### Calculated band gap and mean nearest-neighbour distance of crystals that contain phosphorus

Using VASP 6.6.1, the band gap and mean nearest-neighbour distance were calculated at the r2SCAN+D3(BJ) level for 16 crystals that contain phosphorus, and the values are summarised in the following table.

```
crystal	band gap (eV)	mean nearest-neighbour distance (Å)
BP (wurtzite)	1.146	1.949
Al7InP8 (P-3m1)	0.000	2.497
In4AsP3 (P-43m)	0.857	2.560
AlP2N3 (P-3m1)	0.000	1.796
GaB5P3N3 (P3m1)	0.000	1.738
InPS4 (I222)	2.402	2.127
B2PN (Cm)	0.000	1.612
GaB2PN2 (P3m1)	0.000	1.722
SnPbP2 (R3m)	0.810	2.554
Al4As3P (P-43m)	1.669	2.404
In2AsP (P-4m2)	0.604	2.575
GeP (C2/m)	0.679	2.338
WMoP2I2 (Pmc2_1)	0.000	2.523
Al2BP3 (P3m1)	1.316	2.165
SbPO4 (P2_1/m)	4.593	1.610
MoPI (P6_3mc)	0.000	2.554
```

For the crystals in the table, the mean nearest-neighbour distance and the band gap appear to be unrelated. A similar mean nearest-neighbour distance does not imply a similar band gap: B2PN and SbPO4, at 1.612 Å and 1.610 Å, have band gaps of 0.000 eV and 4.593 eV respectively. Separating the table into the 4 crystals that contain nitrogen and the others gives mean band gaps of 0.000 eV and 1.173 eV respectively.